The following gap between filled and empty levels and distance to the site's neighbours of 8 point defects in crystals that contain oxygen were calculated with the unnamed code at the r2SCAN level.

| crystal | crystal structure | defect | gap between filled and empty levels (eV) | mean distance to neighbours (Å) |
|---|---|---|---|---|
| PbTiO3 | P4mm | Pt-doped, cell of 30 atoms | 2.3 | 1.9966 |
| LaYCuAuO4 | P-6m2 | Ag-doped, cell of 48 atoms | 2.7 | 2.0087 |
| Mg2SiSnO6 | R3 | Ga-doped, cell of 40 atoms | 0.0 | 2.0048 |
| ZnWO4 | P2/c | 12.5% N | 1.0 | 2.0483 |
| Ba2LaNbO6 | C2/m | 25% Sn | 0.0 | 2.0715 |
| In2O3 | Ia-3 | Sn-doped, cell of 40 atoms | 0.0 | 2.0970 |
| Sr2TaAlO6 | Fm-3m | 16.7% S | 4.0 | 2.5407 |
| NbInO4 | P2/c | Cd-doped, cell of 24 atoms | 0.0 | 2.2516 |

Sorting by gap between filled and empty levels does not bring the distances to the site's neighbours into any clear order.